This table gathers calculated values of elastic constant C44, c-axis lattice thermal conductivity at 300 K and elastic constant C11 for 7 crystals with the wurtzite structure. The calculations used PBEsol and were run in Quantum ESPRESSO.

| crystal | C44 (GPa) | c-axis lattice thermal conductivity at 300 K (W/(m K)) | C11 (GPa) |
|---|---|---|---|
| BN | 333 | 664.1 | 948.90 |
| BeO | 137 | 359.9 | 437.89 |
| MgSe | 14 | 18.8 | 68.87 |
| SiC | 150 | 442.9 | 501.97 |
| ZnSe | 23 | 17.8 | 104.75 |
| MgO | 61 | 114.0 | 190.92 |
| GaAs | 34 | 30.1 | 132.04 |

The elastic constant C44 and the c-axis lattice thermal conductivity at 300 K broadly rise together: where the elastic constant C44 is higher, the c-axis lattice thermal conductivity at 300 K is mostly higher. The trend does not hold for ZnSe and MgSe. Although ZnSe has the higher elastic constant C44 (23 GPa versus 14 GPa), its c-axis lattice thermal conductivity at 300 K of 17.8 W/(m K) is lower than the 18.8 W/(m K) of MgSe.